**Calculated formation energy and maximum atomic spin moment for crystals that contain oxygen**

What follows is a table of formation energy and maximum atomic spin moment for 11 crystals that contain oxygen, computed with PBE in GPAW 26.7.0. Unlike the other columns, the mean atomic mass follows from the formula alone.

| crystal | structure | formation energy (eV/atom) | mean atomic mass (u) | max. spin moment of an atom (μB) |
|---|---|---|---|---|
| TiTaNb2O8 | Pm | -2.677 | 45 | 0.221 |
| TaOsAs2O8 | I-4 | -1.214 | 54 | 0.409 |
| Sr2PdIrO6 | I4/m | -1.508 | 57 | 1.210 |
| TaV2MoO8 | Cmmm | -2.308 | 42 | 1.485 |
| Ca2TaVO6 | P4/mmm | -2.760 | 41 | 1.574 |
| TaNbV2O8 | Immm | -2.507 | 42 | 1.636 |
| VPO4 | I-4 | -2.110 | 24 | 1.771 |
| VCrO4 | I4_1md | -2.108 | 28 | 2.347 |
| NbCoMo2O10 | P4mm | -1.883 | 36 | 2.699 |
| FeH2SeO5 | C2/c | -0.834 | 24 | 3.530 |
| MnAl3O6 | R3 | -2.547 | 23 | 3.603 |

By and large, the mean atomic mass is lower for crystals whose maximum atomic spin moment is larger. Against the tendency, Sr2PdIrO6 and TiTaNb2O8 stand the other way round in mean atomic mass: Sr2PdIrO6 has the larger maximum atomic spin moment (1.210 μB vs. 0.221 μB), but a mean atomic mass of 57 u, which is higher than 45 u. MnAl3O6 has the largest maximum atomic spin moment here (3.603 μB), and TiTaNb2O8 the smallest (0.221 μB).